Calculated band gaps of crystals that contain lead

This table holds calculated band gaps for 10 crystals that contain lead. The calculations were done in VASP at the HSEsol level. All structures come from a preceding relaxation carried out with r2SCAN. The mean atomic mass in the table is not a result of the calculations. It follows directly from the formula.

```
crystal	mean atomic mass (u)	band gap (eV)
TiSnPb2O6 (P4/mmm)	67.70	2.98
SnPb (P-6m2)	162.95	0.00
Zr5CdPb3 (P6_3/mcm)	132.24	0.00
SrTi2PbO6 (P4/mmm)	48.65	3.17
NaPbI3 (cubic perovskite)	122.18	1.88
Pb2TeS (R-3m)	143.51	0.93
ZrTi2Pb3O9 (P4/mmm)	63.50	2.86
Ge4PbO9 (C2)	45.84	5.24
NbPbNO2 (P4/mmm)	69.22	0.66
PbO2 (rutile)	79.73	0.00
```

- The 6 crystals that contain oxygen have a mean band gap of 2.48 eV. For the others, the mean is 0.70 eV.
- If one sorts the crystals by band gap, the mean atomic mass mostly moves the other way: a larger band gap tends to come with a lower mean atomic mass.
- One exception is Pb2TeS. Its band gap is larger than that of PbO2 (0.93 eV against 0.00 eV), and still its mean atomic mass, at 143.51 u, is higher than that of PbO2, at 79.73 u.
- NaPbI3 and NbPbNO2 form a further exception. Of the two, NaPbI3 has the larger band gap, 1.88 eV versus 0.66 eV for NbPbNO2. Its mean atomic mass, however, is higher: 122.18 u for NaPbI3 and 69.22 u for NbPbNO2.